Calculated Fermi velocity and density of states near the Fermi level for crystals that contain nitrogen

Calculated here with LDA (VWN) in FLEUR: Fermi velocity and density of states near the Fermi level of 6 crystals that contain nitrogen, one row per crystal. Relaxation of the structures was done separately, with r2SCAN+D3(BJ), ahead of these runs. The mean atomic mass is not a calculated result but follows directly from the formula.

| crystal | mean Fermi velocity (×10⁵ m/s) | mean atomic mass (u) | DOS within 0.2 eV of the Fermi level (states/eV per atom) |
|---|---|---|---|
| Ba2N (R-3m) | 2.7 | 96 | 0.67 |
| Mo2N (R-3m) | 4.1 | 69 | 0.57 |
| SiSnN2 (P-6m2) | 4.2 | 44 | 0.53 |
| Ca2N (R-3m) | 4.5 | 31 | 0.31 |
| Sr2N (R-3m) | 4.6 | 63 | 0.33 |
| ZnSiN2 (P-6m2) | 5.2 | 30 | 0.27 |

ZnSiN2 has the highest Fermi velocity of the set, 5.2 ×10⁵ m/s, while the lowest Fermi velocity is that of Ba2N, 2.7 ×10⁵ m/s. As a rule, though with exceptions, the density of states near the Fermi level is lower in crystals whose Fermi velocity is higher. Compared with Ca2N, Sr2N has a higher Fermi velocity, 4.6 ×10⁵ m/s against 4.5 ×10⁵ m/s, and nevertheless a higher density of states near the Fermi level, 0.33 states/eV per atom against 0.31 states/eV per atom. Down one group of the periodic table: Ca2N 4.5 ×10⁵ m/s, Sr2N 4.6 ×10⁵ m/s, Ba2N 2.7 ×10⁵ m/s. The Fermi velocity neither rises nor falls all the way.